## Table of density of states near the Fermi level and volume per atom for crystals of space group P-6m2 that contain iron

The density of states near the Fermi level and volume per atom of 8 crystals of space group P-6m2 that contain iron were calculated with PBE, using the unnamed plane-wave code, and are collected in the table. The mean atomic mass is not a calculated result. It follows from the formula.

| crystal | mean atomic mass (u) | DOS within 0.2 eV of the Fermi level (states/eV per atom) | volume per atom (Å³) |
|---|---|---|---|
| MnFe3 | 55.62 | 1.26 | 10.311 |
| Mn3Fe3Sn2 | 71.22 | 0.89 | 13.878 |
| Cr3Fe3Ge2 | 58.60 | 0.85 | 12.080 |
| V3Fe3Sn2 | 69.72 | 0.82 | 14.720 |
| Cr3Fe3Sn2 | 70.12 | 0.69 | 14.265 |
| Sc2Fe2N3Cl3 | 35.00 | 0.68 | 15.945 |
| Fe3Mo3Sn2 | 86.60 | 0.52 | 15.952 |
| La2ScFeO6 | 47.46 | 0.27 | 14.833 |

Where the density of states near the Fermi level is higher, the volume per atom is mostly smaller. Compare Mn3Fe3Sn2 with Cr3Fe3Ge2: the density of states near the Fermi level is 0.89 states/eV per atom and 0.85 states/eV per atom respectively, so Mn3Fe3Sn2 has the higher density of states near the Fermi level, yet its volume per atom is larger (13.878 Å³ against 12.080 Å³). At 15.952 Å³, the volume per atom of Fe3Mo3Sn2 is the largest in the table. That of MnFe3, 10.311 Å³, is the smallest.